Calculations with r2SCAN, performed in VASP, provide the effective hole mass and band gap of the 7 crystals of space group Cm gathered in the following table. The structures used here had previously been relaxed with r2SCAN+rVV10.

\begin{tabular}{lrr}
\hline
crystal & hole mass (mₑ) & band gap (eV) \\
\hline
Ga3AsSeS2 & 0.414 & 0.34 \\
W3Te5O & 0.931 & 0.94 \\
MoTeSe & 1.180 & 0.81 \\
W3Te5Se & 1.236 & 1.04 \\
W2Te3S & 1.325 & 0.98 \\
Mo4Te7Se & 1.579 & 0.82 \\
Ge2Sb4Te5Se3 & 1.584 & 0.48 \\
\hline
\end{tabular}

For these crystals, the band gap and the effective hole mass appear to vary independently of one another.